The table collects the calculated formation energy and mean nearest-neighbour distance of 16 crystals that contain germanium, obtained with optB86b-vdW as implemented in VASP. Unlike the other quantities, the mean atomic mass was not calculated but derived from the formula.

| crystal | formation energy (eV/atom) | mean nearest-neighbour distance (Å) | mean atomic mass (u) |
|---|---|---|---|
| Si2GeSnO8 (P2/m) | −2.273 | 1.8304 | 31.3 |
| Ni4SiGe (R-3m) | −0.280 | 2.2946 | 55.9 |
| Cr6GeSn (P-3m1) | 0.178 | 2.4618 | 62.9 |
| Zn2Ge3 (C2/m) | 0.169 | 2.6515 | 69.7 |
| HfMoGe (I4mm) | −0.309 | 2.7646 | 115.7 |
| Ir4SiGe (R-3m) | −0.193 | 2.4430 | 144.9 |
| GeBi2Te4 (R-3m) | −0.202 | 3.0496 | 143.0 |
| W2SiGeO8 (Cmm2) | −2.065 | 1.8609 | 49.7 |
| GeSb2Te2Se2 (R3m) | −0.179 | 2.8787 | 104.2 |
| Ge7Pb3C2 (Cm) | 0.556 | 2.3337 | 96.2 |
| TiSi2GeN4O2 (P1) | −1.479 | 1.7126 | 26.5 |
| Mg2Ge3 (C2/m) | −0.037 | 2.8941 | 53.3 |
| FeNiGe (P6_3/mmc) | −0.163 | 2.4046 | 62.4 |
| Si3Ge7C2 (Cm) | 0.393 | 2.2102 | 51.4 |
| Ge2SnPb2C (P3m1) | 0.705 | 2.5500 | 115.1 |
| HfTiSiGe (Pmmm) | −0.478 | 2.6396 | 81.8 |

- Values of the mean nearest-neighbour distance range from 1.7126 Å for TiSi2GeN4O2 to 3.0496 Å for GeBi2Te4.
- In most cases, the mean nearest-neighbour distance is larger where the mean atomic mass is higher.
- The tendency does not hold for Ir4SiGe and Mg2Ge3. With a mean atomic mass of 144.9 u, Ir4SiGe exceeds Mg2Ge3 (53.3 u), but its mean nearest-neighbour distance, 2.4430 Å, is smaller than that of Mg2Ge3, 2.8941 Å.